The following table holds calculated values of the transverse speed of sound, longitudinal speed of sound and formation energy for 13 crystals that contain arsenic. The calculations were done with PET-OMAD-S in UPET 0.3.1.

| crystal | transverse speed of sound (km/s) | longitudinal speed of sound (km/s) | formation energy (eV/atom) |
|---|---|---|---|
| In5SbAsP3 (R3m) | 2.20 | 4.13 | -0.15 |
| Ga5AsP4 (Cm) | 3.16 | 5.50 | -0.38 |
| BaZnPdAs2 (C2/m) | 1.81 | 3.55 | -0.69 |
| Lu4Sb2AsP (P2/m) | 1.52 | 3.12 | -1.11 |
| Ga4In3Sb2As5 (R3m) | 2.18 | 3.96 | -0.17 |
| Zn4SiSn3As8 (C2) | 2.33 | 4.27 | -0.13 |
| Nb3AsP2 (C2) | 3.49 | 6.33 | -0.98 |
| In6SbAs3P2 (Cm) | 2.15 | 4.02 | -0.16 |
| Nb6AlAs (Pm-3) | 2.81 | 5.38 | -0.29 |
| Al2InAsP2 (Imm2) | 3.07 | 5.63 | -0.40 |
| Ga2In3As3P2 (R3m) | 2.43 | 4.44 | -0.23 |
| In4SbAsP2 (P-42m) | 2.20 | 4.09 | -0.14 |
| GaIn3As2N2 (P-4m2) | 2.20 | 4.51 | 0.04 |

The formation energy ranges from -1.11 eV/atom for Lu4Sb2AsP to 0.04 eV/atom for GaIn3As2N2. No clear tendency is found when the formation energy is compared with the transverse speed of sound in this set. The 7 crystals that contain indium have a mean formation energy of -0.17 eV/atom, and the others one of -0.60 eV/atom.